# Crystals of space group P-3m1: mean nearest-neighbour distance, density and formation energy

We calculated the mean nearest-neighbour distance, density and formation energy of 10 crystals of space group P-3m1 with PBEsol, using Quantum ESPRESSO, and collected the results in the table below. The mean atomic mass column is derived from the formula alone and is not part of the computed results.

<table>
<tr><th>crystal</th><th>mean atomic mass (u)</th><th>mean nearest-neighbour distance (Å)</th><th>density (g/cm³)</th><th>formation energy (eV/atom)</th></tr>
<tr><td>BaLi2MgP2O8</td><td>26.1</td><td>1.7143</td><td>3.6</td><td>-2.630</td></tr>
<tr><td>Y2S3</td><td>54.8</td><td>2.6998</td><td>4.0</td><td>-2.059</td></tr>
<tr><td>CaZn2Sb2</td><td>82.9</td><td>2.7683</td><td>5.6</td><td>-0.437</td></tr>
<tr><td>Sr2NbSbTe6</td><td>115.6</td><td>2.9621</td><td>5.7</td><td>-0.551</td></tr>
<tr><td>TiNbCrN3</td><td>39.1</td><td>2.0951</td><td>6.9</td><td>-1.242</td></tr>
<tr><td>Zn6Te5Se</td><td>92.4</td><td>2.7746</td><td>7.0</td><td>-0.192</td></tr>
<tr><td>ZrTiTaN3</td><td>60.3</td><td>2.1714</td><td>9.5</td><td>-1.671</td></tr>
<tr><td>HfMo2N3</td><td>68.7</td><td>2.1827</td><td>11.0</td><td>-0.905</td></tr>
<tr><td>RuMo</td><td>98.5</td><td>2.6526</td><td>11.4</td><td>0.120</td></tr>
<tr><td>W3Mo5N8</td><td>71.5</td><td>2.1461</td><td>12.0</td><td>-0.565</td></tr>
</table>

The mean atomic mass and the mean nearest-neighbour distance mostly move together here. A crystal with a higher mean atomic mass usually also has a larger mean nearest-neighbour distance. For W3Mo5N8 against Y2S3 it works the other way: the higher mean atomic mass belongs to W3Mo5N8 (71.5 u against 54.8 u), but the mean nearest-neighbour distance of W3Mo5N8 is smaller (2.1461 Å against 2.6998 Å). We see this again when comparing RuMo with CaZn2Sb2. The mean atomic mass is 98.5 u for RuMo and 82.9 u for CaZn2Sb2, and the mean nearest-neighbour distance is 2.6526 Å and 2.7683 Å respectively, so RuMo combines the higher mean atomic mass with the smaller mean nearest-neighbour distance of the two.